For 10 crystals that contain iodine I calculated the band gaps with LDA, running the calculations in GPAW. The results are in the table that follows. Before these calculations, I relaxed the crystal structures with PBE+D3(BJ). The column for mean atomic mass needs no calculation. It follows from the formula of each crystal.

```
crystal	structure	mean atomic mass (u)	band gap (eV)
GaCuI4	C2/m	106.8	0.00
PtPI	P3m1	117.7	0.00
MgPbI2O2	Pmm2	86.2	0.00
GaCuI3Br	Cm	99.0	0.00
SbI3Cl8	P-1	65.5	0.78
HfTiI8	P2	124.2	0.94
Sb4SeS3I4	Pm	97.5	1.29
BiSbS2I2	Pmn2_1	108.1	1.44
Ca4BiI5	I4/mmm	100.4	1.60
K2CaH2I2	P4/mmm	53.4	3.16
```

There is no clear tendency linking the band gaps and the mean atomic masses of these crystals.